I calculated the Fermi velocity and degree of spin polarisation near the Fermi level of 9 crystals that contain aluminium with PBEsol in the unnamed code and list the results in the table below.

```
crystal,structure,mean Fermi velocity (×10⁵ m/s),degree of spin polarisation (%)
VAlN2,P-4m2,1.87,46.3
DyAl,CsCl type,0.64,91.0
VAlCo2,Heusler,2.36,81.9
AlCo2Ag,P4/mmm,1.86,78.2
Al2CoIr,P4/mmm,4.17,19.9
EuAlGe,P-6m2,1.47,75.7
AlFe3,Fm-3m,2.38,32.2
CrAlFe2,Heusler,1.25,82.0
TiAlCo2,P4/mmm,2.84,22.7
```

In general, the Fermi velocity is lower where the degree of spin polarisation near the Fermi level is higher, although the trend is not strict. Compare VAlCo2 and EuAlGe. The degree of spin polarisation near the Fermi level of VAlCo2 is higher (81.9 % against 75.7 %), but its Fermi velocity is higher (2.36 ×10⁵ m/s against 1.47 ×10⁵ m/s), contrary to the tendency. At the upper end of the degree of spin polarisation near the Fermi level values lies DyAl with 91.0 %. At the lower end lies Al2CoIr with 19.9 %.